Results for crystals that contain oxygen: net spin moments per atom

The table below lists the net spin moments per atom of 11 crystals that contain oxygen, calculated with rSCAN in VASP 6.6.1. The crystal structures had been relaxed with PBE beforehand. The column for mean atomic mass requires no calculation, since it is determined by the chemical formula.

| crystal | structure | net moment per atom (μB) | mean atomic mass (u) |
|---|---|---|---|
| DyBi2BrO4 | P4/mmm | 0.62 | 90.5 |
| LuFeBi2O6 | R3 | 0.50 | 74.5 |
| GdScO3 | P3m1 | 1.40 | 50.0 |
| LaFeO3 | P3m1 | 1.00 | 48.6 |
| BaMnO3 | P6_3/mmc | 0.60 | 48.1 |
| NbRuO4 | P2_1/c | 0.17 | 43.0 |
| TaNbV2O8 | Immm | 0.33 | 42.0 |
| VCrO4 | Cmcm | 0.50 | 27.8 |
| VCrO4 | Imma | 0.50 | 27.8 |
| FeAl2O4 | spinel | 0.00 | 24.8 |
| LiMnO2 | Pmmn | 0.00 | 23.5 |

The data suggest that mean atomic mass and net spin moment per atom are linked, in the sense that a larger net spin moment per atom is mostly found together with a higher mean atomic mass. A counterexample is provided by NbRuO4 and VCrO4 (Cmcm). The former has the higher mean atomic mass, 43.0 u as opposed to 27.8 u, but the smaller net spin moment per atom, 0.17 μB as opposed to 0.50 μB.